The table below lists the change in volume per atom and distance to the site's neighbours of 15 point defects in crystals that contain oxygen, all calculated with rigid-ion Morse in LAMMPS.

\begin{tabular}{lrrrr}
\hline
crystal & crystal structure & defect & change in volume (\%) & mean distance to neighbours (Å) \\
\hline
Mg2GeO4 & spinel & Si-doped, cell of 56 atoms & -0.8 & 1.63 \\
Zn2SiO4 & I-42d & Ge-doped, cell of 28 atoms & 1.6 & 1.71 \\
Si3SnO8 & C2 & Ge-doped, cell of 24 atoms & 8.2 & 1.71 \\
AlCuO2 & R-3m & Li-doped, cell of 28 atoms & 0.1 & 1.86 \\
SiGeO4 & Cmmm & Ti-doped, −2.25\% biaxial strain in the (001) plane, cell of 24 atoms & 0.9 & 1.91 \\
MgZn3O4 & Pm & Ni-doped, cell of 32 atoms & 0.1 & 1.98 \\
MgZn2O3 & P6\_3mc & Ni-doped, cell of 36 atoms & 0.1 & 1.98 \\
Mg2Zn3O5 & R3m & 16.7\% Mn & 1.8 & 2.04 \\
ZnO & zinc blende & Mn-doped, cell of 54 atoms & 0.6 & 2.05 \\
ZnGeO3 & R-3 & Mg-doped, cell of 40 atoms & 0.2 & 2.06 \\
Al2O3 & Pbcn & Er-doped, cell of 40 atoms & 3.9 & 2.19 \\
MgO & rock salt & Sr-doped, cell of 54 atoms & 3.0 & 2.31 \\
BaO & NiAs type & Ca-doped, cell of 36 atoms & -2.1 & 2.58 \\
Ba4Zr3O10 & I4/mmm & Ca-doped, cell of 34 atoms & -1.2 & 2.86 \\
CaSnO3 & cubic perovskite & Sr-doped, cell of 40 atoms & 0.5 & 2.86 \\
\hline
\end{tabular}

Splitting the table helps here: crystals that contain silicon (3 of them) average 1.78 Å in distance to the site's neighbours, the remaining ones 2.20 Å. We see no clear connection between the distance to the site's neighbours and the change in volume per atom across these crystals.